# Computed density, density of states near the Fermi level and volume per atom of crystals of space group P-6m2

For 12 crystals of space group P-6m2, the table gives the density, density of states near the Fermi level and volume per atom. The values come from calculations with PBE, carried out in GPAW.

```
crystal     density (g/cm³)  DOS within 0.2 eV of the Fermi level (states/eV per atom)  volume per atom (Å³)
CuAuSn2               9.612                                                       0.36                  21.5
Ta4AlGeC2            12.195                                                       0.39                  14.4
Al3Cu3Pt2             9.044                                                       0.45                  15.2
Hf3GeSn2              9.979                                                       0.46                  23.4
Cd2Bi                 8.707                                                       0.47                  27.6
V2CuAuSe4             7.232                                                       0.52                  19.5
Fe2GeP                6.915                                                       0.61                  12.9
InNi3Bi               9.921                                                       0.66                  16.7
Co6WMo               11.361                                                       0.71                  11.6
Co2PdPtGe2           11.168                                                       0.72                  14.0
Co2NiCu               8.882                                                       0.94                  11.2
Fe3Pd                 8.673                                                       1.20                  13.1
```

Among these crystals, Cd2Bi reaches the largest volume per atom. The crystal with the smallest volume per atom is Co2NiCu. Crystals with a higher density of states near the Fermi level tend to have a smaller volume per atom. Compare Cd2Bi with Ta4AlGeC2. The density of states near the Fermi level is 0.47 states/eV per atom for Cd2Bi and 0.39 states/eV per atom for Ta4AlGeC2. The volume per atom, however, is 27.6 Å³ for Cd2Bi and 14.4 Å³ for Ta4AlGeC2, so it is larger for Cd2Bi. For the 3 crystals that contain cobalt, the mean volume per atom is 12.3 Å³. It is 18.3 Å³ for all other crystals.